The static permittivity, Young's modulus, refractive index and effective electron mass listed here for 9 crystals that contain sulfur are calculated values. We obtained them with PBEsol in Quantum ESPRESSO.

\begin{tabular}{lrrrrr}
\hline
crystal & structure & static relative permittivity & Young's modulus (GPa) & long-wavelength refractive index & electron mass (mₑ) \\
\hline
ZnS & wurtzite & 8.78 & 88.93 & 2.45 & 0.173 \\
Na8Se3S & Pm-3m & 7.23 & 39.65 & 1.97 & 0.239 \\
Na8SeS3 & Pm-3m & 7.02 & 43.37 & 1.92 & 0.266 \\
Cs2HgS & Heusler & 24.52 & 22.13 & 2.57 & 0.295 \\
Sr4Se3S & Pm-3m & 11.96 & 75.20 & 2.29 & 0.377 \\
Na2SnAs2S6 & P-3 & 15.29 & 44.53 & 2.70 & 0.384 \\
CaS & rock salt & 11.63 & 102.96 & 2.28 & 0.397 \\
MgZnAl4S8 & F-43m & 10.85 & 104.45 & 2.48 & 0.406 \\
La2SO2 & P-3m1 & 16.13 & 138.21 & 2.32 & 0.916 \\
\hline
\end{tabular}

The Young's modulus ranges from 22.13 GPa for Cs2HgS to 138.21 GPa for La2SO2. Across the table, a higher Young's modulus tends to go with a larger effective electron mass. Compare ZnS with Cs2HgS. Although ZnS has the higher Young's modulus (88.93 GPa, against 22.13 GPa), its effective electron mass of 0.173 mₑ is smaller than the 0.295 mₑ of Cs2HgS.